**Crystals of four elements: Debye temperature, volume per atom, minimum optical phonon frequency and shear modulus**

Below are the calculated Debye temperature, volume per atom, minimum optical phonon frequency and shear modulus of 9 crystals of four elements. The calculations used PET-MAD-S 1.6+D3(BJ) as implemented in UPET 0.3.1.

| crystal | structure | elastic Debye temperature (K) | volume per atom (Å³) | min. optical phonon at Γ (cm⁻¹) | shear modulus (GPa) |
|---|---|---|---|---|---|
| HfSiSn2O8 | Cmmm | 614.0 | 10.9 | 85 | 122.23 |
| AlBPN | P3m1 | 922.2 | 11.3 | 197 | 120.21 |
| YScGaN3 | Pmmm | 608.7 | 11.8 | -160 | 100.59 |
| LiHfAlPd | F-43m | 364.0 | 15.4 | 165 | 64.08 |
| CdCu2SiSe4 | I-42m | 246.8 | 22.0 | 43 | 23.54 |
| Al4In3As2P5 | Cm | 362.4 | 22.9 | 52 | 37.78 |
| Ga2InSbAs2 | P3m1 | 257.8 | 26.2 | 38 | 29.63 |
| Al2Ga3InSb6 | Cm | 239.7 | 29.6 | 40 | 25.90 |
| Al2GaIn2Sb5 | Imm2 | 228.5 | 30.9 | 39 | 24.12 |

Of all the entries, HfSiSn2O8 reaches the highest shear modulus and CdCu2SiSe4 the lowest, with 122.23 GPa and 23.54 GPa respectively. On the whole, shear modulus and Debye temperature rise together in this table: where the shear modulus is higher, the Debye temperature is mostly higher too. The comparison of HfSiSn2O8 with AlBPN runs against the tendency: the shear modulus of HfSiSn2O8 is higher (122.23 GPa against 120.21 GPa), whereas its Debye temperature is lower (614.0 K against 922.2 K). For HfSiSn2O8 and AlBPN, the shear modulus is nearly equal (122.23 GPa against 120.21 GPa), whereas the Debye temperature differs markedly (614.0 K against 922.2 K). The 4 crystals that contain indium have a mean shear modulus of 29.36 GPa, compared with 86.13 GPa for the others. In the table of phonon frequencies below, a negative value stands for an imaginary frequency, which means that the structure is not stable in this form.